### Crystals of space group F-43m that contain oxygen compared by lattice parameter a and minimum direct gap

We calculated the lattice parameter a and minimum direct gap of 8 crystals of space group F-43m that contain oxygen with PBEsol in VASP, and the table summarizes the results.

```
crystal,a (Å),minimum direct gap (eV)
CsClO4,7.85,5.5
Li6PBrO5,8.27,5.3
BaSrHfSnO6,8.22,4.0
BaNaNbSnO6,8.07,3.4
CaZrTiPbO6,8.00,2.5
SrCaZrTiO6,7.98,2.4
BaSrTiPbO6,8.19,1.8
BaMgCdTeO6,7.95,0.2
```

Sorting the table by lattice parameter a does not bring the minimum direct gap into any recognizable order. The lattice parameter a is largest for Li6PBrO5 (8.27 Å) and smallest for CsClO4 (7.85 Å). These results do not establish that every crystal listed can be made. Some exist only as computed structures.